### Calculated values for crystals that contain boron: Young's modulus and elastic constant C12

Here we turn to 9 crystals that contain boron. Their Young's modulus and elastic constant C12, as listed in the table, come from calculations with r2SCAN performed in VASP.

| crystal | structure | Young's modulus (GPa) | C12 (GPa) |
|---|---|---|---|
| GaBSb2 | P-4m2 | 122 | 24.46 |
| BaB6 | Pm-3m | 318 | 26.93 |
| Sc3InB | Pm-3m | 145 | 36.89 |
| ScNbB4 | P6/mmm | 550 | 53.68 |
| AlInB2N4 | P-4m2 | 362 | 63.27 |
| AlB2 | P6/mmm | 320 | 102.73 |
| AlB2PN2 | P3m1 | 343 | 171.83 |
| MoB2 | P6_3/mmc | 555 | 183.72 |
| BN | rock salt | 772 | 327.72 |

Crystals with a higher Young's modulus tend to have a higher elastic constant C12 as well. A comparison of ScNbB4 with AlB2 runs the other way. With 550 GPa against 320 GPa, the Young's modulus of ScNbB4 is higher, while its elastic constant C12, 53.68 GPa against 102.73 GPa, is lower.